The table below lists density and elastic constant C13 for 9 crystals of space group P6_3mc, all calculated with PET-OMat-S in UPET.

| crystal | density (g/cm³) | C13 (GPa) |
|---|---|---|
| FeBC | 5.60 | -0.95 |
| AlGaInSb3 | 4.95 | 19.70 |
| SrYMg4 | 2.68 | 20.49 |
| HgZnTe2 | 6.53 | 23.29 |
| Zn2CdS3 | 4.25 | 37.54 |
| La4CdS6O | 5.32 | 40.51 |
| ScGa2N3 | 4.92 | 85.11 |
| VGaC2 | 4.96 | 92.94 |
| NbNiGe | 8.43 | 118.70 |

The elastic constant C13 runs from -0.95 GPa for FeBC up to 118.70 GPa for NbNiGe. Sorting by elastic constant C13 leaves the density column without any clear trend.